## Survey of effective electron mass and minimum direct gap in crystals of space group C222

For 6 crystals of space group C222, the effective electron mass and minimum direct gap were calculated with PW91 in GPAW 26.7.0. The results follow. All structures had been relaxed with PBEsol before these calculations. Unlike the other columns, the mean atomic mass requires no calculation, only the formula.

| crystal | electron mass (mₑ) | minimum direct gap (eV) | mean atomic mass (u) |
|---|---|---|---|
| Al2SbAs | 0.199 | 1.15 | 63 |
| TiSi3O8 | 3.401 | 3.29 | 22 |
| Zr3TiO8 | 0.832 | 3.00 | 37 |
| GeC2O6 | 0.770 | 4.35 | 21 |
| Si2GeO6 | 0.544 | 4.75 | 25 |
| Hf3TiO8 | 0.943 | 3.10 | 59 |

- Where the minimum direct gap is larger, the mean atomic mass is mostly lower.
- The trend does not hold for Si2GeO6 against TiSi3O8. Although Si2GeO6 has a larger minimum direct gap, 4.75 eV compared with 3.29 eV, its mean atomic mass of 25 u is higher than the 22 u of TiSi3O8.
- The minimum direct gap ranges from 1.15 eV for Al2SbAs to 4.75 eV for Si2GeO6.